This page gives calculated ionisation energy and energy above the bulk for 12 sheets that contain cadmium. The calculations were done in VASP 6.6.1 at the rev-vdW-DF2 level.

| crystal | form | ionisation energy (eV) | energy above the bulk (J/m²) |
|---|---|---|---|
| CdPbO2 | single layer | 4.1 | 0.32 |
| CdH2O2 | single layer | 4.6 | 0.47 |
| CdPTe3 | 2 layers | 5.3 | 0.33 |
| CdSnP2S6 | single layer | 5.9 | 0.26 |
| CdNi2Br6 | single layer | 6.3 | 0.22 |
| CdI2 | 3 layers | 6.4 | 0.21 |
| MnCdCl4 | single layer | 6.6 | 0.20 |
| CdPbBr4 | single layer | 6.9 | 0.19 |
| CdSnCl4 | 2 layers | 7.0 | 0.20 |
| CdBr2 | 3 layers | 7.3 | 0.20 |
| CdSiCl6 | single layer | 7.7 | 0.19 |
| CdCl2 | 4 layers | 8.1 | 0.20 |

On the whole, the energy above the bulk and the ionisation energy move in opposite directions: a higher energy above the bulk tends to come with a lower ionisation energy. The trend breaks for CdCl2 and CdPbBr4. CdCl2 has an energy above the bulk of 0.20 J/m² and CdPbBr4 one of 0.19 J/m², yet the ionisation energy is 8.1 eV for CdCl2 and 6.9 eV for CdPbBr4, so higher for CdCl2. Crystals that contain chlorine (4 of them) have a mean energy above the bulk of 0.20 J/m², compared with 0.28 J/m² for the others.